Crystals of space group P4mm that contain copper: maximum atomic spin moment, density of states near the Fermi level, Fermi velocity and degree of spin polarisation near the Fermi level

I ran PBEsol calculations in Quantum ESPRESSO for 6 crystals of space group P4mm that contain copper. The table gives their maximum atomic spin moment, density of states near the Fermi level, Fermi velocity and degree of spin polarisation near the Fermi level.

```
crystal   max. spin moment of an atom (μB)  DOS within 0.2 eV of the Fermi level (states/eV per atom)  mean Fermi velocity (×10⁵ m/s)  degree of spin polarisation (%)
CoNiCu2                              1.693                                                      0.701                            3.45                             56.0
CoCuAg2                              1.727                                                      0.852                            2.94                             70.9
CrFeNiCu                             2.333                                                      1.014                            2.58                             21.1
AlCoNiCu                             1.568                                                      0.898                            2.48                             56.6
CrInCuRu                             2.805                                                      1.098                            2.18                             49.3
CrInFeCu                             2.617                                                      0.912                            1.94                             34.4
```

For Fermi velocity, CoNiCu2 is at the top with 3.45 ×10⁵ m/s. CrInFeCu is at the bottom with 1.94 ×10⁵ m/s. Density of states near the Fermi level and Fermi velocity mostly move in opposite directions. Where the density of states near the Fermi level is higher, the Fermi velocity is usually lower.

CrFeNiCu and AlCoNiCu go against this. CrFeNiCu has the higher density of states near the Fermi level, 1.014 states/eV per atom against 0.898 states/eV per atom. Yet its Fermi velocity is higher, 2.58 ×10⁵ m/s against 2.48 ×10⁵ m/s. Averaged over the 3 crystals that contain chromium, the Fermi velocity is 2.23 ×10⁵ m/s. For the rest it is 2.96 ×10⁵ m/s.